The table below gives the surface energy relative to the bulk and H2 and band gap of 10 films with (10-10) faces, all calculated with PBEsol in VASP.

```json
[
  {"crystal": "Sn(10-10)", "crystal structure": "P6_3/mmc", "film": "11.9 Å, H-capped", "surface energy against bulk and H2 (J/m²)": 0.42, "band gap (eV)": 0.2},
  {"crystal": "GeSn(10-10)", "crystal structure": "P-3m1", "film": "3.7 Å, H-capped", "surface energy against bulk and H2 (J/m²)": 0.28, "band gap (eV)": 0.4},
  {"crystal": "SiSn(10-10)", "crystal structure": "P-3m1", "film": "14.7 Å, H-capped", "surface energy against bulk and H2 (J/m²)": 0.29, "band gap (eV)": 0.5},
  {"crystal": "SiGe3(10-10)", "crystal structure": "P6_3mc", "film": "13.7 Å, H-capped", "surface energy against bulk and H2 (J/m²)": 0.27, "band gap (eV)": 0.6},
  {"crystal": "Ge3Sn(10-10)", "crystal structure": "P-3m1", "film": "7.2 Å, H-capped", "surface energy against bulk and H2 (J/m²)": 0.31, "band gap (eV)": 0.6},
  {"crystal": "Ge(10-10)", "crystal structure": "P6_3/mmc", "film": "10.4 Å, H-capped", "surface energy against bulk and H2 (J/m²)": 0.30, "band gap (eV)": 0.7},
  {"crystal": "SiGe(10-10)", "crystal structure": "wurtzite", "film": "6.8 Å, H-capped", "surface energy against bulk and H2 (J/m²)": 0.22, "band gap (eV)": 1.0},
  {"crystal": "SnC(10-10)", "crystal structure": "P6_3mc", "film": "12.3 Å, H-capped", "surface energy against bulk and H2 (J/m²)": -0.17, "band gap (eV)": 1.5},
  {"crystal": "SiC(10-10)", "crystal structure": "wurtzite", "film": "10.7 Å, H-capped", "surface energy against bulk and H2 (J/m²)": 0.01, "band gap (eV)": 2.6},
  {"crystal": "C(10-10)", "crystal structure": "P6_3/mmc", "film": "4.3 Å, H-capped", "surface energy against bulk and H2 (J/m²)": -0.65, "band gap (eV)": 2.6}
]
```

The surface energy relative to the bulk and H2 and the band gap mostly run opposite: where the surface energy relative to the bulk and H2 is higher, the band gap tends to be smaller. Ge3Sn(10-10) and GeSn(10-10) go against this. The surface energy relative to the bulk and H2 of Ge3Sn(10-10) is higher (0.31 J/m² against 0.28 J/m²), but its band gap is larger (0.6 eV against 0.4 eV). Of the crystals in the table, Sn(10-10) has the highest surface energy relative to the bulk and H2, 0.42 J/m², and C(10-10) the lowest surface energy relative to the bulk and H2, −0.65 J/m².